Density, mean nearest-neighbour distance and band gap of crystals of space group Immm that contain tin

The table lists the density, mean nearest-neighbour distance and band gap of 12 crystals of space group Immm that contain tin, calculated with r2SCAN in the unnamed plane-wave code. The formula alone sets the mean atomic mass, so this column is not a calculated result.

| crystal | density (g/cm³) | mean atomic mass (u) | mean nearest-neighbour distance (Å) | band gap (eV) |
|---|---|---|---|---|
| ZrHf2Si4SnO16 | 6.401 | 39 | 1.8400 | 2.8 |
| SiSnPb2O8 | 8.022 | 57 | 1.9157 | 0.4 |
| GeSnO4 | 6.605 | 43 | 1.9244 | 1.9 |
| Ti3SnO8 | 4.984 | 33 | 1.9616 | 2.2 |
| Hf2GeSnO8 | 8.043 | 56 | 1.9688 | 2.7 |
| W3SnO8 | 9.630 | 67 | 1.9975 | 0.0 |
| TiSn3O8 | 6.303 | 44 | 2.0025 | 2.5 |
| WSn3O8 | 7.669 | 56 | 2.0208 | 0.0 |
| Zr3SnO8 | 5.671 | 43 | 2.0812 | 3.2 |
| Ga2Co3Sn2 | 8.793 | 79 | 2.4948 | 0.0 |
| InNiAu2Sn2 | 11.303 | 134 | 2.7586 | 0.0 |
| Sn3PbSeS3 | 5.955 | 92 | 2.9327 | 0.0 |

SiSnPb2O8 and Hf2GeSnO8 agree closely in mean atomic mass at 57 u and 56 u, but their band gaps of 0.4 eV and 2.7 eV are clearly apart. Crystals with a higher mean atomic mass mostly have a smaller band gap.

The trend fails for Hf2GeSnO8 against GeSnO4: Hf2GeSnO8 leads in mean atomic mass (56 u against 43 u), but its band gap is larger (2.7 eV against 1.9 eV). We see a further exception in Zr3SnO8 versus Ti3SnO8. The mean atomic mass of Zr3SnO8 is higher (43 u against 33 u for Ti3SnO8), and still the band gap of Zr3SnO8 is larger, at 3.2 eV against 2.2 eV. Splitting the table, the 9 crystals that contain oxygen give a mean band gap of 1.7 eV, the remaining ones 0.0 eV.